Density of states near the Fermi level, Fermi velocity and lattice parameter a of crystals of space group P3m1 that contain iridium

Calculated values of the density of states near the Fermi level, Fermi velocity and lattice parameter a follow for 9 crystals of space group P3m1 that contain iridium. The method is LDA, and the program is VASP. Unlike the other columns, the mean atomic mass is fixed by the chemical formula.

| crystal | DOS within 0.2 eV of the Fermi level (states/eV per atom) | mean Fermi velocity (×10⁵ m/s) | a (Å) | mean atomic mass (u) |
|---|---|---|---|---|
| AlCoCuIr | 0.93 | 2.18 | 2.6552 | 85 |
| CoNiCuIr | 1.19 | 2.48 | 2.5815 | 93 |
| CoCuAgIr | 1.04 | 2.92 | 2.6590 | 106 |
| CoCuRhIr | 1.11 | 3.00 | 2.6310 | 104 |
| Pt2RhIr | 1.41 | 3.55 | 2.7147 | 171 |
| Cu2RhIr | 0.91 | 3.75 | 2.6337 | 106 |
| Ag2RhIr | 0.87 | 4.00 | 2.7275 | 128 |
| NiIrRu2 | 0.97 | 4.07 | 2.6672 | 113 |
| Al2RhIr | 0.69 | 4.51 | 2.7959 | 87 |

A higher Fermi velocity generally goes with a larger lattice parameter a. An exception: CoCuRhIr, with a higher Fermi velocity than AlCoCuIr (3.00 ×10⁵ m/s against 2.18 ×10⁵ m/s), has a lattice parameter a of 2.6310 Å, which is smaller than the 2.6552 Å of AlCoCuIr. Another counterexample: the Fermi velocity is higher for Cu2RhIr (3.75 ×10⁵ m/s) than for CoCuAgIr (2.92 ×10⁵ m/s), whereas the lattice parameter a is smaller for Cu2RhIr (2.6337 Å) than for CoCuAgIr (2.6590 Å). In the table, Al2RhIr has the largest lattice parameter a, at 2.7959 Å, and CoNiCuIr has the smallest lattice parameter a, at 2.5815 Å.